## Crystals of space group Cm, calculated minimum optical phonon frequency, maximum zone-centre phonon frequency without LO shift and minimum direct gap

Each row gives minimum optical phonon frequency, maximum zone-centre phonon frequency without LO shift and minimum direct gap for one of 13 crystals of space group Cm. The values come from PBE calculations in VASP.

| crystal | min. optical phonon at Γ (cm⁻¹) | max. phonon at Γ, no LO shift (cm⁻¹) | minimum direct gap (eV) |
|---|---|---|---|
| ZrTiPb2O6 | 29.87 | 689 | 2.85 |
| Al2InAsP2 | 79.45 | 424 | 1.63 |
| Al4AsP3 | 91.41 | 422 | 1.72 |
| Al5GaAs4P2 | 78.43 | 403 | 1.69 |
| AlGa6As5P2 | 64.62 | 402 | 0.71 |
| Al4As3P | 77.23 | 402 | 1.76 |
| LiPSe2 | 61.49 | 394 | 0.30 |
| Mg3ZnS4 | 79.00 | 351 | 2.81 |
| Al2InSb2As | 49.54 | 326 | 0.38 |
| Zn3CdSeS3 | 51.01 | 306 | 1.44 |
| ZnCdHgS3 | 34.64 | 295 | 0.64 |
| Zn2Cd3TeSe4 | 38.12 | 196 | 0.58 |
| GeSnSe2 | 63.97 | 166 | 0.24 |

The minimum direct gap ranges from 0.24 eV for GeSnSe2 to 2.85 eV for ZrTiPb2O6. A larger minimum direct gap tends to go with a higher maximum zone-centre phonon frequency without LO shift. This is a tendency, not a strict rule. Compare Mg3ZnS4 with Al2InAsP2. The minimum direct gap is 2.81 eV for Mg3ZnS4 and 1.63 eV for Al2InAsP2. The maximum zone-centre phonon frequency without LO shift is 351 cm⁻¹ for Mg3ZnS4 and 424 cm⁻¹ for Al2InAsP2, so Mg3ZnS4 has the lower maximum zone-centre phonon frequency without LO shift despite its larger minimum direct gap. Zn3CdSeS3 is another exception. It has the larger minimum direct gap (1.44 eV against 0.30 eV for LiPSe2), but its maximum zone-centre phonon frequency without LO shift is lower: 306 cm⁻¹ against 394 cm⁻¹. With 2.85 eV and 2.81 eV, the minimum direct gaps of ZrTiPb2O6 and Mg3ZnS4 nearly match. Their maximum zone-centre phonon frequencies without LO shift, 689 cm⁻¹ and 351 cm⁻¹, do not.